# Crystals of the CdI2 type and their calculated elastic constant C13 and elastic constant C33

These 10 crystals of the CdI2 type are listed with their elastic constant C13 and elastic constant C33, which we calculated with PBE+D3(BJ) in the unnamed plane-wave code. No calculation is needed for the mean atomic mass, since the formula fixes it.

```
crystal  C13 (GPa)  C33 (GPa)  mean atomic mass (u)
MgCl2            7         22                 31.74
CaCl2            8         17                 36.99
SnS2            13         29                 60.94
VSe2            15         48                 69.63
ZrTe2           16         63                115.47
TaSe2           17         61                112.96
NbSe2           18         65                 83.62
GeSe2           24         28                 76.86
NbTe2           25         60                116.04
PtTe2           47         78                150.09
```

Crystals with a higher mean atomic mass tend to have a higher elastic constant C33 as well, though not in every case. Take NbTe2 and NbSe2: the mean atomic mass is higher for NbTe2 (116.04 u against 83.62 u), but the elastic constant C33 is lower (60 GPa against 65 GPa). The 3 crystals that contain tellurium have a mean elastic constant C33 of 67 GPa. For the others it is 39 GPa.